This memo covers 7 point defects in crystals that contain phosphorus. Their distance to the site's neighbours and maximum gap near the Fermi level come from PBEsol calculations run in SIESTA and are given in the table that follows.

```
crystal	crystal structure	defect	mean distance to neighbours (Å)	max. gap near the Fermi level (eV)
Al2B3PN4	Imm2	16.7% Si	1.8210	0.371
Cu3PSe4	Pmn2_1	Si-doped, cell of 32 atoms	2.3173	0.525
Ga3InP4	P-43m	6.25% Si	2.4213	1.014
CdP2	Pna2_1	12.5% Au	2.4496	1.280
GaInP2	P3m1	Cd-doped, cell of 36 atoms	2.5315	0.703
LiMgP	P-62m	5.56% Te	2.8645	0.225
Cs2P3	Fmmm	K-doped, cell of 30 atoms	3.4603	0.647
```

The maximum gap near the Fermi level spans a range from 0.225 eV for LiMgP with 5.56% Te up to 1.280 eV for CdP2 with 12.5% Au. Comparing the maximum gap near the Fermi level column with the distance to the site's neighbours column, we find no clear pattern between the two.